# Densities of states near the Fermi level in crystals that contain germanium

Calculations with rSCAN in GPAW gave the densities of states near the Fermi level of 17 crystals that contain germanium. The table shows the results. These calculations start from structures relaxed beforehand with PBEsol. The mean atomic mass comes from the chemical formula, not from the calculations.

| crystal | mean atomic mass (u) | DOS within 0.2 eV of the Fermi level (states/eV per atom) |
|---|---|---|
| PtGe2 (Pnnm) | 113 | 0.332 |
| NbGe2 (P6_222) | 79 | 0.408 |
| SiGe3Pb2 (Cm) | 110 | 0.069 |
| CdGeB2C (Pmn2_1) | 44 | 0.160 |
| CuIrGe2 (Pnnm) | 100 | 0.333 |
| V6GePb (P-6m2) | 73 | 1.112 |
| Ni2PdPtGe4 (Pm) | 89 | 0.260 |
| HgGeB2C (Pmn2_1) | 61 | 0.175 |
| CoGe (R-3m) | 66 | 0.736 |
| WGe2 (I4/mmm) | 110 | 0.221 |
| TiSiGe (F222) | 50 | 0.340 |
| HfTaSi2Ge2 (C2) | 93 | 0.247 |
| Zr4AlGe (P-6m2) | 77 | 0.724 |
| ScVGe4 (F222) | 64 | 0.391 |
| Si2GeC (Pmn2_1) | 35 | 0.112 |
| LuVGe4 (F222) | 86 | 0.407 |
| GeSnPb2 (Pmm2) | 151 | 0.227 |

The lowest density of states near the Fermi level belongs to SiGe3Pb2 (0.069 states/eV per atom). The highest belongs to V6GePb (1.112 states/eV per atom). In this set, the mean atomic mass does not follow the density of states near the Fermi level in any clear way. The 3 crystals that contain vanadium have a mean density of states near the Fermi level of 0.637 states/eV per atom. The others have a mean of 0.310 states/eV per atom.